Using SevenNet at the SevenNet-0 level, the minimum optical phonon frequency and mean nearest-neighbour distance were computed for 10 crystals that contain hafnium, and the table below reports them.

```
crystal     structure  min. optical phonon at Γ (cm⁻¹)  mean nearest-neighbour distance (Å)
Zr2HfSn3O9       Cmmm                          -192.62                                2.152
Hf4C3O           R-3m                            65.05                                2.255
HfWO5              Pm                           -56.76                                1.930
HfNb2V3N6        P3m1                          -144.88                                2.114
ZrHfGeO6         P3m1                          -153.76                                2.091
Hf3TiC3N          R3m                            75.40                                2.255
Zr2HfSiO8        Amm2                           -55.19                                1.932
Sr3Zr2HfO9       Cmmm                          -111.17                                2.236
HfCdCu2O4        I4mm                          -132.20                                2.086
NaLaHfPbO6      F-43m                          -245.01                                2.231
```

Looking at the minimum optical phonon frequency column, Hf3TiC3N stands at the top with 75.40 cm⁻¹, whereas NaLaHfPbO6, at -245.01 cm⁻¹, has the lowest minimum optical phonon frequency of the table. Sorting the table by minimum optical phonon frequency does not bring the mean nearest-neighbour distance into any recognisable order.

The phonon frequencies are tabulated with imaginary values shown as negative, and a structure with any such value is not stable in the form that was calculated.